Table of change in volume per atom, substitution energy and distance to the site's neighbours for nitrogen-doped crystals

The data set covers 17 nitrogen-doped crystals. For each crystal it gives change in volume per atom, substitution energy and distance to the site's neighbours, calculated with r2SCAN using VASP 6.6.1.

| crystal | crystal structure | defect | change in volume (%) | substitution energy (eV) | mean distance to neighbours (Å) |
|---|---|---|---|---|---|
| MgZnO2 | Pm | N-doped, cell of 32 atoms | 0.66 | 5.6 | 2.0275 |
| AlInO3 | P6_3/mmc | N-doped, cell of 30 atoms | 0.62 | 5.6 | 1.9072 |
| LaP3O9 | C222_1 | N-doped, cell of 26 atoms | 1.34 | 5.2 | 1.6034 |
| BaWO4 | I4_1/a | N-doped, cell of 24 atoms | 0.72 | 5.2 | 1.8611 |
| CdO | rock salt | N-doped, cell of 32 atoms | 0.07 | 4.9 | 2.3447 |
| GaAgO2 | R-3m | N-doped, cell of 28 atoms | -0.03 | 4.5 | 1.9821 |
| SiGe3O8 | Cmmm | N-doped, cell of 24 atoms | 0.98 | 4.3 | 1.8843 |
| HgS | zinc blende | N-doped, cell of 32 atoms | -2.83 | 3.6 | 2.1948 |
| MnO | R-3m | N-doped, cell of 28 atoms | -1.21 | 3.5 | 2.1272 |
| ReO3 | ReO3 type | N-doped, cell of 32 atoms | 0.12 | 2.9 | 1.8382 |
| RhO2 | P4_2/mnm | N-doped, cell of 24 atoms | 0.14 | 2.5 | 1.8955 |
| Si | diamond | N-doped, cell of 54 atoms | -2.20 | 1.6 | 2.0462 |
| ZrSe2 | P2_1/c | N-doped, cell of 24 atoms | -1.85 | 1.5 | 2.2929 |
| Si4SnC5 | Cm | N-doped, cell of 30 atoms | -0.63 | -0.1 | 1.9907 |
| SiC | zinc blende | N-doped, cell of 54 atoms | -0.53 | -0.5 | 1.9117 |
| ScAlCO | R-3m | N-doped, cell of 32 atoms | -0.77 | -1.9 | 1.9805 |
| Y3C2I | P-3m1 | N-doped, cell of 24 atoms | -1.28 | -2.5 | 2.5461 |

The change in volume per atom ranges from -2.83 % for N-doped HgS to 1.34 % for N-doped LaP3O9. Where the change in volume per atom is larger, the distance to the site's neighbours is usually smaller. Compare N-doped MgZnO2 with N-doped SiC. The change in volume per atom of N-doped MgZnO2, 0.66 %, is larger than the -0.53 % of N-doped SiC. The distance to the site's neighbours of N-doped MgZnO2, 2.0275 Å, is larger than the 1.9117 Å of N-doped SiC. This goes against the tendency. The mean change in volume per atom is 0.24 % for the 11 crystals that contain oxygen. For the remaining crystals it is -1.55 %.